Here we collect 9 crystals that contain aluminium and list their band gap, effective hole mass and effective electron mass. All values were calculated with RPBE, using Quantum ESPRESSO. Before these calculations, the structures had been relaxed with PBE, which is not the method used for the values here.

```
crystal    structure  band gap (eV)  hole mass (mₑ)  electron mass (mₑ)
Al2AsP           R3m           1.50            0.28                0.33
LuAl2BiO6        R32           2.67            1.25                0.41
Al3InAs4       P-43m           1.21            0.20                0.09
Al2SbAs          R3m           0.44            0.19                0.09
Al4AsP3        P-43m           1.40            0.32                0.31
AlInO3           R3c           2.40            2.65                0.29
Ga3AlN4           Pm           2.33            0.58                0.21
Al4As3P        P-43m           1.47            0.26                0.31
TiTaAlO6      P4_2nm           2.05            2.05                1.45
```

As a rule, the crystals with a larger band gap also have a larger effective hole mass, though the rule is not strict. A counterexample is Al2AsP, which has a larger band gap than Al4AsP3 (1.50 eV against 1.40 eV) and still an effective hole mass that is smaller (0.28 mₑ against 0.32 mₑ).

The band gap runs from 0.44 eV for Al2SbAs up to 2.67 eV for LuAl2BiO6. Among the crystals that contain arsenic, of which there are 5, the band gap averages 1.20 eV. The rest of the table averages 2.36 eV.